## Data set on caesium-doped crystals that contain oxygen: change in volume per atom, distance to the site's neighbours and maximum gap near the Fermi level

The table below lists the change in volume per atom, distance to the site's neighbours and maximum gap near the Fermi level of 7 caesium-doped crystals that contain oxygen, as calculated with r2SCAN in VASP.

```
crystal,crystal structure,defect,change in volume (%),mean distance to neighbours (Å),max. gap near the Fermi level (eV)
BaCu2O2,I4_1/amd,"Cs-doped, cell of 30 atoms",2.526,3.09,1.78
K3Nb3B2O12,P31m,"Cs-doped, cell of 40 atoms",1.002,3.14,2.97
Ba5Ta4O15,P-3m1,"Cs-doped, cell of 24 atoms",0.983,2.92,3.42
K2Ge2Pb2O7,P-3,"Cs-doped, cell of 39 atoms",2.097,3.08,3.53
K3TaO8,I-42m,"Cs-doped, cell of 24 atoms",4.683,2.89,3.80
BaY2O4,spinel,"Cs-doped, cell of 56 atoms",0.854,2.67,3.84
KReO4,I4_1/a,"Cs-doped, cell of 24 atoms",7.183,2.99,4.43
```

The maximum gaps near the Fermi level range from 1.78 eV for Cs-doped BaCu2O2 to 4.43 eV for Cs-doped KReO4. The distances to the site's neighbours roughly run against the maximum gaps near the Fermi level, with the smaller distances to the site's neighbours found mostly among the crystals of larger maximum gap near the Fermi level. Compare Cs-doped KReO4 and Cs-doped K3TaO8: the maximum gap near the Fermi level is larger for Cs-doped KReO4 (4.43 eV against 3.80 eV), whereas the distance to the site's neighbours of Cs-doped KReO4 is larger (2.99 Å against 2.89 Å). This does not follow the tendency.